# Computed band gaps of crystals that contain sulfur

The table lists the band gaps of 13 crystals that contain sulfur, which we calculate with HSEsol in VASP. The crystal structures stem from an earlier relaxation with PBEsol. The formula fixes the mean atomic mass, so this column is not a calculated result.

```
crystal	band gap (eV)	mean atomic mass (u)
Li2CdGeS4 (Pmn2_1)	3.43	41
Al2CdS4 (I-4)	3.99	42
MgZn3SeS3 (P3m1)	2.92	49
Zn4SeS3 (P-43m)	2.98	55
Zn3SeS2 (R3m)	2.70	57
GaInS2 (Pmn2_1)	2.03	62
Lu2SO2 (P-3m1)	4.13	83
HfSnSe2S2 (C2)	1.83	87
Cd8Se5S3 (P2/m)	0.44	87
PdTeS (Pca2_1)	0.00	89
EuS (rock salt)	0.00	92
IrSbS (Pca2_1)	1.75	115
Pb5Te4S (I4/mmm)	0.64	158
```

Sorting by mean atomic mass, we find that the band gap mostly falls as the mean atomic mass rises. A comparison of Lu2SO2 and MgZn3SeS3 runs against this tendency. Lu2SO2 has the higher mean atomic mass of the two (83 u against 49 u), while its band gap (4.13 eV) is larger than that of MgZn3SeS3 (2.92 eV).